**Results for crystals of space group P-43m that contain nitrogen: mean nearest-neighbour distance and band gap**

This step of the workflow collects the mean nearest-neighbour distance and band gap of 6 crystals of space group P-43m that contain nitrogen, each calculated with TPSS using VASP.

| crystal | mean nearest-neighbour distance (Å) | band gap (eV) |
|---|---|---|
| AlB3N4 | 1.6450 | 3.616 |
| Mg4ZrN4 | 2.1138 | 2.454 |
| Al4Sb3N | 2.2514 | 0.000 |
| In4Sb3N | 2.4884 | 0.000 |
| Mg4HfN4 | 2.1127 | 2.307 |
| Al3BN4 | 1.7440 | 3.352 |

Of the crystals in the table, In4Sb3N has the largest mean nearest-neighbour distance, at 2.4884 Å, and AlB3N4 has the smallest, at 1.6450 Å. The mean nearest-neighbour distance mostly runs against the band gap, so that a larger band gap tends to come with a smaller mean nearest-neighbour distance. Mg4HfN4 and Mg4ZrN4 are one counterexample. The band gap of Mg4ZrN4 (2.454 eV) is larger than that of Mg4HfN4 (2.307 eV), but the mean nearest-neighbour distance of Mg4ZrN4 (2.1138 Å) is larger than that of Mg4HfN4 (2.1127 Å).